**A comparison of Poisson's ratio, mean nearest-neighbour distance, bulk modulus and elastic constant C11 in crystals that contain nickel**

The table gives calculated values of the Poisson's ratio, mean nearest-neighbour distance, bulk modulus and elastic constant C11 for 8 crystals that contain nickel. The calculations were done in UPET with PET-OMat-S.

| crystal | structure | Poisson's ratio | mean nearest-neighbour distance (Å) | bulk modulus (GPa) | C11 (GPa) |
|---|---|---|---|---|---|
| NaNi2 | cubic Laves | 0.25 | 2.6039 | 84.5 | 144.0 |
| YbNiSb | half-Heusler | 0.23 | 2.7170 | 94.9 | 188.4 |
| ZrNi | CsCl type | 0.43 | 2.7762 | 133.1 | 143.1 |
| NiAg | R-3m | 0.33 | 2.7075 | 133.7 | 220.7 |
| NiPdSiGe | P4mm | 0.36 | 2.3976 | 140.2 | 153.2 |
| MgSc4NiO8 | F-43m | 0.30 | 2.0703 | 143.2 | 201.0 |
| Nb2Ni3Ag | R-3m | 0.33 | 2.5947 | 178.2 | 279.9 |
| Ni2Cu2Ir | R-3m | 0.30 | 2.5301 | 191.8 | 346.2 |

As a rough trend, the bulk modulus is higher for crystals whose elastic constant C11 is higher. An exception is NaNi2: its elastic constant C11 is higher than that of ZrNi (144.0 GPa against 143.1 GPa), yet its bulk modulus is lower (84.5 GPa against 133.1 GPa). NaNi2 and ZrNi have nearly the same elastic constant C11 (144.0 GPa and 143.1 GPa), but their bulk modulus is clearly different, 84.5 GPa for NaNi2 and 133.1 GPa for ZrNi.